**Crystals of space group P-42m that contain phosphorus: lattice parameter a and density**

Below you'll find lattice parameter a and density for 9 crystals of space group P-42m that contain phosphorus. These are calculated values (GFN1-xTB, run in tblite). The mean atomic mass is taken from the formula, not from any of the calculations.

```json
[
  {"crystal": "Al2GaInP4", "a (Å)": 5.6773, "density (g/cm³)": 3.3, "mean atomic mass (u)": 45.30},
  {"crystal": "Al4SbAsP2", "a (Å)": 5.6328, "density (g/cm³)": 3.4, "mean atomic mass (u)": 45.82},
  {"crystal": "AlGa2InP4", "a (Å)": 5.6684, "density (g/cm³)": 3.7, "mean atomic mass (u)": 50.64},
  {"crystal": "Al4SbAs2P", "a (Å)": 5.6265, "density (g/cm³)": 3.8, "mean atomic mass (u)": 51.31},
  {"crystal": "AlGaIn2P4", "a (Å)": 5.7541, "density (g/cm³)": 3.9, "mean atomic mass (u)": 56.28},
  {"crystal": "Ga4SbAs2P", "a (Å)": 5.8289, "density (g/cm³)": 4.9, "mean atomic mass (u)": 72.68},
  {"crystal": "In4SbAsP2", "a (Å)": 6.1250, "density (g/cm³)": 5.2, "mean atomic mass (u)": 89.74},
  {"crystal": "In4AsP2N", "a (Å)": 5.7892, "density (g/cm³)": 5.2, "mean atomic mass (u)": 76.27},
  {"crystal": "In4SbAs2P", "a (Å)": 6.1535, "density (g/cm³)": 5.4, "mean atomic mass (u)": 95.23}
]
```

Going up in mean atomic mass, the lattice parameter a mostly goes up as well: a higher mean atomic mass tends to come with a larger lattice parameter a. Al4SbAs2P and Al2GaInP4 go against it. The mean atomic mass of Al4SbAs2P is higher than that of Al2GaInP4 (51.31 u and 45.30 u), but the lattice parameter a of Al4SbAs2P is smaller: 5.6265 Å compared with 5.6773 Å. The mean lattice parameter a is 5.6718 Å among the 5 crystals that contain aluminium and 5.9741 Å among the remaining ones. Of all the crystals listed, In4SbAs2P has the largest lattice parameter a and Al4SbAs2P the smallest lattice parameter a: 6.1535 Å and 5.6265 Å, respectively. Calculations of this kind can't show whether all of these crystals can be made. A few of them exist only on paper so far.